### Crystals of space group C2/m that contain sulfur: minimum direct gaps

The rows hold 9 crystals of space group C2/m that contain sulfur. Their minimum direct gaps are calculated values, obtained with PBE in VASP 6.6.1. Before these calculations, each structure was relaxed with PBEsol. Unlike the other values, mean atomic mass is taken directly from the formula.

```
crystal,minimum direct gap (eV),mean atomic mass (u)
Pb6SeS5,0.24,123.5
Pb2SeS,0.28,131.4
Pb4TeSe2S,0.39,143.3
Pb6Te3Se2S,0.50,151.3
Pb2TeS,0.56,143.5
LiNbS3,0.58,39.2
PbSbS2Br,1.39,94.6
Sr2MgB2S6,1.73,37.6
NaLiS2,1.73,23.5
```

Mean atomic mass and minimum direct gap run in opposite directions, as a rule. A higher mean atomic mass mostly comes with a smaller minimum direct gap. One exception is Pb6Te3Se2S. Its mean atomic mass is higher than that of Pb6SeS5, 151.3 u against 123.5 u. Yet its minimum direct gap is larger, 0.50 eV against 0.24 eV. Compare also Pb2TeS and Pb2SeS. Pb2TeS has the higher mean atomic mass: 143.5 u, while Pb2SeS has 131.4 u. Its minimum direct gap is nevertheless larger: 0.56 eV, while Pb2SeS has 0.28 eV.